### Calculated maximum zone-centre phonon frequency without LO shift and formation energy for crystals that contain nickel

The table lists maximum zone-centre phonon frequency without LO shift and formation energy for 9 crystals that contain nickel, calculated at the MACE-MPA-0 level with MACE.

\begin{tabular}{lrr}
\hline
crystal & max. phonon at Γ, no LO shift (cm⁻¹) & formation energy (eV/atom) \\
\hline
Al4Ni3Pt (Cmmm) & 354.5 & -0.72 \\
In3Ni2 (P-3m1) & 191.1 & -0.17 \\
InNi2Ge (Heusler) & 166.7 & -0.03 \\
Ni3Ag2Sn2 (C2/m) & 198.5 & 0.04 \\
NiMo6Se8 (R-3) & 279.4 & -0.42 \\
Al3CoNi (Imm2) & 345.6 & -0.31 \\
Fe3Ni7Pt2 (Pmmm) & 261.1 & -0.14 \\
NiCuAg4Sn2 (Pm) & 166.9 & 0.04 \\
NiAg2Hg (C2/m) & 172.0 & 0.16 \\
\hline
\end{tabular}

The maximum zone-centre phonon frequency without LO shift tends to run against the formation energy: a higher formation energy usually comes with a lower maximum zone-centre phonon frequency without LO shift. NiAg2Hg and InNi2Ge go against this tendency: NiAg2Hg has the higher formation energy (0.16 eV/atom against -0.03 eV/atom), yet its maximum zone-centre phonon frequency without LO shift is higher (172.0 cm⁻¹ against 166.7 cm⁻¹). NiAg2Hg has the highest formation energy in the table (0.16 eV/atom), and Al4Ni3Pt has the lowest formation energy (-0.72 eV/atom). The mean formation energy is 0.08 eV/atom for the 3 crystals that contain silver and -0.30 eV/atom for all others.